Calculated minimum direct gaps for crystals of space group P-4m2 that contain oxygen

For 11 crystals of space group P-4m2 that contain oxygen, the minimum direct gaps were calculated with SCAN in GPAW 26.7.0 and collected in the table below. Before these calculations, all structures had been relaxed using PBEsol. Mean atomic masses were taken from the composition given by each formula and were not part of the calculated results.

```
crystal  mean atomic mass (u)  minimum direct gap (eV)
ZrHfO4                     56                    4.973
YTaO4                      56                    3.266
Hf3GeO8                    61                    1.535
LuNbO4                     55                    2.404
Hf3TiO8                    59                    2.815
Zr3HfO8                    48                    4.783
Hf3SnO8                    65                    3.266
TaAlO4                     45                    3.465
ScTaO4                     48                    3.372
LaTaO4                     64                    2.894
ZrHf3O8                    63                    4.981
```

The minimum direct gap ranged from 1.535 eV for Hf3GeO8 to 4.981 eV for ZrHf3O8. Between the mean atomic mass and the minimum direct gap, the table revealed no consistent tendency. Averaged over the 3 crystals that contain zirconium, the minimum direct gap was 4.912 eV, and over the rest 2.877 eV. The minimum direct gap decreased at every step along ScTaO4 3.372 eV, YTaO4 3.266 eV, LaTaO4 2.894 eV, in which only one element changed, moving down its group.